Table of elastic constant C44, elastic constant C12 and mean nearest-neighbour distance for crystals of three elements

Calculations with PET-OMat-S in UPET 0.3.1 were carried out for 11 crystals of three elements, and the resulting elastic constant C44, elastic constant C12 and mean nearest-neighbour distance are collected in the table. The mean atomic mass in the table is not a result of the calculations but follows directly from the formula.

| crystal | C44 (GPa) | C12 (GPa) | mean nearest-neighbour distance (Å) | mean atomic mass (u) |
|---|---|---|---|---|
| MgCoO3 (cubic perovskite) | 54 | 132.35 | 1.9978 | 26.2 |
| Co2Ni3Si10 (I4/mmm) | 63 | 97.64 | 2.3151 | 38.3 |
| LiZrTa (P6_3/mmc) | 34 | 77.77 | 2.7519 | 93.0 |
| LaMg2Pt9 (R-3m) | 12 | 127.20 | 2.7523 | 161.9 |
| CoNiW4 (R-3m) | 6 | 246.87 | 2.4008 | 142.2 |
| Cd2TeSe (P-4m2) | 20 | 21.93 | 2.7491 | 107.8 |
| BaTaO3 (cubic perovskite) | 66 | 95.69 | 2.2344 | 73.3 |
| ZnSnAs2 (P3m1) | 20 | 42.46 | 2.5503 | 83.5 |
| AlCoRu (I4mm) | 144 | 127.00 | 2.5279 | 62.3 |
| NbV3C4 (Pm-3m) | 166 | 120.49 | 2.1338 | 36.7 |
| TaNbN2 (P4/mmm) | 17 | 331.87 | 2.2185 | 75.5 |

A higher elastic constant C44 mostly goes together with a lower mean atomic mass in this table. A counterexample is given by AlCoRu and MgCoO3. Although AlCoRu has the higher elastic constant C44 (144 GPa against 54 GPa), a higher mean atomic mass is obtained for it (62.3 u against 26.2 u). The lowest elastic constant C44 is obtained for CoNiW4 (6 GPa) and the highest elastic constant C44 for NbV3C4 (166 GPa).